**Progress table: band gaps of crystals that contain bromine**

In this round I calculated band gaps for 16 crystals that contain bromine using ABINIT 10.8.3 with G0W0@PBE, and I list the values here. The starting point was a set of structures relaxed earlier with PBEsol. Mean atomic masses follow from the formulas alone. They are not output of the calculations.

| crystal | band gap (eV) | mean atomic mass (u) |
|---|---|---|
| NaBr (rock salt) | 6.55 | 51.4 |
| CsSnI2Br (P4/mmm) | 0.64 | 117.1 |
| SrBrF (P4/nmm) | 7.64 | 62.2 |
| RbGeI2Br (Cm) | 1.30 | 98.4 |
| YTlBr4 (Cmmm) | 4.73 | 102.2 |
| KInBrCl (P4mm) | 4.01 | 67.3 |
| Li3BrO (Pm-3m) | 6.38 | 23.3 |
| TlGeI2Br (Cm) | 1.21 | 122.1 |
| RbBr (zinc blende) | 6.87 | 82.7 |
| RbPbBr3 (cubic perovskite) | 2.46 | 106.5 |
| RbSr2AsBr2 (P-6m2) | 1.16 | 82.6 |
| CsKIBr (P4mm) | 6.16 | 94.7 |
| KBrO3 (R3m) | 6.18 | 33.4 |
| CaBr2 (rutile) | 6.79 | 66.6 |
| CsGeBr3 (R3m) | 1.22 | 89.1 |
| CaBrCl (P2/m) | 7.78 | 51.8 |

On the whole, a smaller band gap is mostly found in the crystals whose mean atomic mass is higher. The trend does not hold for YTlBr4 and RbSr2AsBr2. Although the mean atomic mass of YTlBr4 is higher (102.2 u compared with 82.6 u), its band gap of 4.73 eV is larger than the 1.16 eV of RbSr2AsBr2. SrBrF and Li3BrO break the tendency as well. In my results SrBrF has the higher mean atomic mass, 62.2 u against 23.3 u for Li3BrO, while its band gap of 7.64 eV is larger than the 6.38 eV I obtained for Li3BrO. I compared RbBr and RbSr2AsBr2, whose mean atomic mass is almost the same at 82.7 u and 82.6 u. Their band gap, however, is clearly different, 6.87 eV for the first and 1.16 eV for the second.